Calculations with r2SCAN, performed in VASP, yield the density and volume per atom of the 9 crystals of space group P-6m2 that contain carbon listed below. No calculation enters the mean atomic mass, which is given by the formula of each crystal.

```
crystal    density (g/cm³)  volume per atom (Å³)  mean atomic mass (u)
MgTiInC              5.085                16.247                    50
Ti2TaSiC2            7.412                12.277                    55
TiWC2                8.868                11.971                    64
ZrTiInC              6.591                16.750                    66
TiAlWC               8.404                13.372                    68
ZrAlWC               8.708                14.972                    79
W2MoC3              13.252                10.435                    83
Ta2NbWC4            12.661                11.257                    86
HfAlWC              11.416                14.594                   100
```

The volume per atom and the density tend to move in opposite directions across the table. An exception is ZrAlWC compared with Ti2TaSiC2. Although ZrAlWC has the larger volume per atom, 14.972 Å³ against 12.277 Å³, its density of 8.708 g/cm³ is higher than the 7.412 g/cm³ of Ti2TaSiC2. That ZrAlWC is denser than Ti2TaSiC2, even with more volume per atom, is explained by the mean atomic masses: 79 u for ZrAlWC and 55 u for Ti2TaSiC2. The volume per atom in the series TiAlWC 13.372 Å³, ZrAlWC 14.972 Å³, HfAlWC 14.594 Å³, whose members differ only by one element descending its group, does not vary monotonically. The mean volume per atom is 12.767 Å³ over the 6 crystals that contain tungsten and 15.091 Å³ over the remaining ones. The largest volume per atom in the table belongs to ZrTiInC, with 16.750 Å³, and the smallest to W2MoC3, with 10.435 Å³.